# Calculated net spin moments per atom for crystals that contain iron

The net spin moments per atom of 10 crystals that contain iron were computed at the LAK level with VASP. The table below collects the results. The crystal structures had been relaxed with PBE before these calculations. The mean atomic mass required no calculation. It was determined from the formula of each crystal.

```
crystal             net moment per atom (μB)  mean atomic mass (u)
Fe3Co (Cu3Au type)                     2.562                  56.6
Fe4Co3Pt (Cmmm)                        2.316                  74.4
Fe3Ni2 (C2/m)                          1.985                  57.0
FeCo2Ni (P4/mmm)                       1.824                  58.1
FeNi2 (Cmcm)                           1.501                  57.7
MnFeNi5Pt (Pmmm)                       1.383                  74.9
MnFePd5Pt (Pmmm)                       1.184                 104.7
MnFe2O4 (spinel)                       0.714                  32.9
AlFeBi2O6 (R3)                         0.500                  59.7
FeCoF4 (Cmmm)                          0.180                  31.8
```

No clear relation between net spin moment per atom and mean atomic mass was seen in this table.